For 10 crystals that contain indium, the table gives estimated Vickers hardness and minimum optical phonon frequency. The values come from PET-OMat-S+D3(BJ) calculations run in UPET 0.3.1. Mean atomic masses come straight from the formulas, not from the calculations.

```
crystal	structure	estimated Vickers hardness (GPa)	mean atomic mass (u)	min. optical phonon at Γ (cm⁻¹)
In3SbAs2	Cm	3.3	102.68	28.49
Al2InSbAs2	Imm2	4.2	73.40	48.56
Ga5InP6	Cm	6.7	54.11	49.12
Ga5InP6	P3m1	6.5	54.11	40.57
Al2Ga5InAs8	Cm	5.5	69.80	35.78
AlGa2In3Sb6	P3m1	3.0	103.45	19.14
AlGa4In2N7	Imm2	13.1	45.25	72.88
Al2In5As6P	Imm2	4.4	79.18	36.63
InAlSb2	R3m	3.0	96.33	28.50
In3AsP2	Pmm2	4.3	80.22	41.61
```

- Crystals with a higher estimated Vickers hardness mostly have a lower mean atomic mass.
- In3SbAs2 and InAlSb2 go against this: In3SbAs2 has the higher estimated Vickers hardness of the two (3.3 GPa against 3.0 GPa), yet its mean atomic mass is higher, 102.68 u against 96.33 u.
- For the 4 entries that contain antimony, the mean estimated Vickers hardness comes to 3.4 GPa, while the rest come to 6.8 GPa.